In this experiment 12 crystals that contain silver were calculated with PBE in VASP, and their net spin moments per atom are set out below. Unlike the other quantities, the mean atomic mass requires no calculation beyond the formula.

```
crystal              mean atomic mass (u)  net moment per atom (μB)
Ni2Ag3Sn2 (Pnma)                     96.9                      0.00
NiAgO2 (Cmcm)                        49.6                      0.00
CrAgAu (Cmcm)                       118.9                      0.00
Li2MnAg2Ge3 (Pn-3m)                  62.8                      0.00
La5In2Ni2Ag2 (Pbam)                 114.3                      0.00
Ti2Al2Cu3Ag (Pm)                     56.0                      0.04
Ag2Pt3Ru5 (Cmmm)                    130.6                      0.12
CoCu6Ag (P4/mmm)                     68.5                      0.13
AgRu (WC type)                      104.5                      0.49
FeAgC2O6 (R-3)                       28.4                      0.50
Co10AgPd3 (Pm)                       72.6                      1.28
Mn9Ag2IrN3 (P-3m1)                   63.0                      1.93
```

Between mean atomic mass and net spin moment per atom the table reveals no consistent trend. The mean atomic mass hardly separates Li2MnAg2Ge3 (62.8 u) from Mn9Ag2IrN3 (63.0 u), yet the net spin moment per atom does, at 0.00 μB and 1.93 μB.